The following table holds volume per atom and density of 16 crystals that contain silver, as computed with PBEsol in VASP.

```
crystal        structure  volume per atom (Å³)  density (g/cm³)
Ca3Ag         Cu3Au type                 30.56            3.099
Na2Ag2TeS           P4mm                 22.02            5.297
La2Al6AgAu          P4mm                 20.52            6.024
Hf2Ag               Cmcm                 19.49           13.204
Ag2S        antifluorite                 18.80            7.296
AgAu2Sn              R3m                 18.60           13.846
In6Ni3Ag            P3m1                 18.34            8.809
YAgSeO               R3m                 18.11            6.687
Ag2W3               Fmmm                 16.05           15.871
Sr2CrAgO4         P4/mmm                 14.04            5.899
ErNi4Ag            F-43m                 13.41           10.520
Co4AgPd3            R-3m                 12.94           10.633
MgAgN               Pnma                 12.91            6.267
NiCu2Ag             R-3m                 12.55            9.715
Co6Ag              P-3m1                 11.33            9.658
Ti2GaAgO6         P4/mmm                 11.11            5.522
```

The density and the volume per atom vary here without any clear connection. Mean atomic mass over volume per atom gives the density. In units of u and Å³, the quotient needs a factor of 1.6605 to give g/cm³. For the volume per atom, Ca3Ag leads the table with 30.56 Å³, and Ti2GaAgO6 comes last with 11.11 Å³.